## Gap between filled and empty levels and maximum atomic spin moment of nitrogen-doped crystals

In this exercise we look at 18 nitrogen-doped crystals. For each one, the gap between filled and empty levels and maximum atomic spin moment were calculated with PBEsol, using Quantum ESPRESSO 7.5.

```
crystal    crystal structure                     defect  gap between filled and empty levels (eV)  max. spin moment of an atom (μB)
In2PO5                   P-1  N-doped, cell of 32 atoms                                     0.351                              0.05
TiSiC2                  P3m1  N-doped, cell of 48 atoms                                     0.000                              0.08
ZnHgO2                  P3m1  N-doped, cell of 36 atoms                                     0.000                              0.16
ScAlCu2O4              P-3m1  N-doped, cell of 32 atoms                                     0.000                              0.18
Si2CO6                    C2  N-doped, cell of 54 atoms                                     0.960                              0.21
NaO                    P-62m  N-doped, cell of 36 atoms                                     0.000                              0.33
Al2GaInO6                 Cm  N-doped, cell of 30 atoms                                     0.459                              0.47
Y2TaNbO8                  P1  N-doped, cell of 24 atoms                                     0.447                              0.47
HfSi3O8                   C2  N-doped, cell of 24 atoms                                     0.628                              0.50
Ba2ZrTiO6               P4mm  N-doped, cell of 40 atoms                                     0.000                              0.50
KTaO3       cubic perovskite  N-doped, cell of 40 atoms                                     0.000                              0.50
HfTiO4                Pmn2_1  N-doped, cell of 24 atoms                                     0.478                              0.52
HfTi3O8                 C222  N-doped, cell of 36 atoms                                     0.789                              0.53
SiO2                P4_2/mnm  N-doped, cell of 24 atoms                                     0.590                              0.53
AlGaO3                   R32  N-doped, cell of 40 atoms                                     0.740                              0.54
SrLaAlO4                I4mm  N-doped, cell of 35 atoms                                     0.000                              0.56
ZrO2                  P2_1/c  N-doped, cell of 24 atoms                                     0.461                              0.57
NiO                     R-3m  N-doped, cell of 28 atoms                                     0.000                              1.24
```

If we sort the crystals by gap between filled and empty levels, the maximum atomic spin moment values come out in no recognisable order. The largest maximum atomic spin moment in the table belongs to N-doped NiO (1.24 μB). The smallest belongs to N-doped In2PO5 (0.05 μB).